# Properties of crystals that contain scandium: density and linear thermal expansion coefficient at 300 K

Listed here are density and linear thermal expansion coefficient at 300 K for 6 crystals that contain scandium. The values were obtained from calculations with PBEsol in Quantum ESPRESSO.

| crystal | density (g/cm³) | linear thermal expansion at 300 K (×10⁻⁶/K) |
|---|---|---|
| ScPO4 (I4_1/amd) | 3.706 | 5.4 |
| Sc4As3P (Pm-3m) | 4.664 | 10.2 |
| Sc4Sb3P (Pm-3m) | 5.216 | 14.1 |
| Sc2CuRu (P4/mmm) | 6.572 | 10.3 |
| LiScPd2 (P4/mmm) | 7.276 | 13.8 |
| ScInAu2 (Heusler) | 12.354 | 14.9 |

- Where the density is higher, the linear thermal expansion coefficient at 300 K is usually larger too.
- One exception is given by Sc2CuRu and Sc4Sb3P, with values of density of 6.572 g/cm³ and 5.216 g/cm³ and values of linear thermal expansion coefficient at 300 K of 10.3 ×10⁻⁶/K and 14.1 ×10⁻⁶/K. Here the crystal with the higher density, Sc2CuRu, has the smaller linear thermal expansion coefficient at 300 K.
- Averaged over the 3 crystals that contain phosphorus, the density is 4.529 g/cm³. The remaining crystals average 8.734 g/cm³.